This table covers 10 crystals of two elements. Its columns give the density of states near the Fermi level and Fermi velocity, computed with PBEsol using FLEUR MaX-R8.1. One point on the geometry. The structures come from an earlier relaxation with PBE. The mean atomic mass is given by the composition. The calculations do not produce it.

| crystal | structure | mean atomic mass (u) | DOS within 0.2 eV of the Fermi level (states/eV per atom) | mean Fermi velocity (×10⁵ m/s) |
|---|---|---|---|---|
| AgSn3 | P-6m2 | 116 | 0.5 | 9.54 |
| NbAg | CsCl type | 100 | 0.9 | 3.48 |
| InSe | rock salt | 97 | 0.5 | 8.23 |
| ZnTe | rock salt | 96 | 0.5 | 6.32 |
| MgCd3 | Cu3Au type | 90 | 0.4 | 11.87 |
| Zr3Al | Cu3Au type | 75 | 0.7 | 3.21 |
| Cu3Mo | P-6m2 | 72 | 0.7 | 5.04 |
| NaIn | Fd-3m | 69 | 0.3 | 7.36 |
| CoCu | I4_1/amd | 61 | 1.0 | 2.88 |
| BAs | rock salt | 43 | 0.4 | 12.22 |

In the table, CoCu has the highest density of states near the Fermi level. That value is 1.0 states/eV per atom. At the other end sits NaIn, with 0.3 states/eV per atom. The density of states near the Fermi level and the Fermi velocity tend to go opposite ways. A higher density of states near the Fermi level usually comes with a lower Fermi velocity. There can be exceptions. Compare AgSn3 with NaIn. The density of states near the Fermi level is 0.5 states/eV per atom for AgSn3 and 0.3 states/eV per atom for NaIn. The Fermi velocity is 9.54 ×10⁵ m/s for AgSn3 and 7.36 ×10⁵ m/s for NaIn. So here the trend breaks, since the Fermi velocity of AgSn3 is higher.